# Band gap, electron affinity and ionisation energy across films that contain tellurium

This table gives band gap, electron affinity and ionisation energy for 10 films that contain tellurium. Calculations done in VASP at the TPSS level. Crystal structures: relaxed with PBE first. The values here were calculated on those.

| crystal | crystal structure | film | band gap (eV) | electron affinity (eV) | ionisation energy (eV) |
|---|---|---|---|---|---|
| Pb2TeS(110) | P4/mmm | 9.5 Å | 0.4 | 4.029 | 4.400 |
| Ge2BiSbTe5(010) | Cm | 12.3 Å | 0.7 | 3.958 | 4.706 |
| Pb2TeSe(11-20) | R-3m | 9.0 Å | 1.1 | 3.670 | 4.807 |
| Ge2SnTe3(010) | Cm | 6.5 Å | 0.6 | 4.251 | 4.821 |
| Sb4Te3Se3(010) | C2/m | 8.3 Å | 1.1 | 3.945 | 5.071 |
| ZnHg2Te3(100) | Imm2 | 9.1 Å | 1.0 | 4.138 | 5.092 |
| Mg5TeSe3S(100) | Imm2 | 6.4 Å | 2.2 | 3.156 | 5.379 |
| Cd5TeSe4(100) | I-4m2 | 6.7 Å | 1.4 | 4.027 | 5.430 |
| ZnTe(11-20) | wurtzite | 8.7 Å | 2.2 | 3.243 | 5.433 |
| Zn2TeSe(11-20) | P3m1 | 8.4 Å | 2.0 | 3.559 | 5.589 |

The ionisation energy of Zn2TeSe(11-20) is the highest here, 5.589 eV. That of Pb2TeS(110) is the lowest, 4.400 eV. Sorting by ionisation energy roughly sorts by band gap too. A higher ionisation energy mostly goes with a larger band gap.

Not all pairs follow. For ZnHg2Te3(100), ionisation energy is 5.092 eV and band gap is 1.0 eV. For Pb2TeSe(11-20), ionisation energy is 4.807 eV and band gap is 1.1 eV. So the higher ionisation energy comes with the smaller band gap here. Cd5TeSe4(100) and ZnTe(11-20) barely differ in ionisation energy (5.430 eV, 5.433 eV). In band gap they are well apart (1.4 eV, 2.2 eV). Mean ionisation energy for the 3 crystals that contain zinc: 5.371 eV. For the rest: 4.945 eV.